**Surface energy, work function and density of states near the Fermi level computed for films that contain germanium**

The table lists the surface energy, work function and density of states near the Fermi level of 9 films that contain germanium, calculated with PBE in VASP 6.6.1.

```
crystal          crystal structure    film  surface energy (J/m²)  work function (eV)  DOS within 0.2 eV of the Fermi level (states/eV per atom)
GePb2C(11-20)                  R3m   8.2 Å                   -0.1               3.795                                                       0.37
W3Si5Ge(010)                  Imm2  14.6 Å                    2.7               4.890                                                       0.45
ZrHfGe2(100)                  Pmmn   7.9 Å                    1.6               3.840                                                       0.53
W3Si4Ge2(100)                 Fmm2   9.2 Å                    2.0               4.396                                                       0.56
W2SiGe3(010)                  Amm2   7.0 Å                    1.7               4.364                                                       0.64
TiMoSi2Ge2(100)                 C2   6.3 Å                    1.6               4.333                                                       0.70
WMoSi2Ge2(010)                Amm2   4.6 Å                    1.8               4.442                                                       0.70
Re2SiGe(100)                  P2_1   9.7 Å                    1.8               4.457                                                       0.70
TiGe2(001)                    Fddd  13.2 Å                    1.5               4.093                                                       0.72
```

The density of states near the Fermi level ranges from 0.37 states/eV per atom for GePb2C(11-20) to 0.72 states/eV per atom for TiGe2(001). The work function does not follow the density of states near the Fermi level in any clear way here.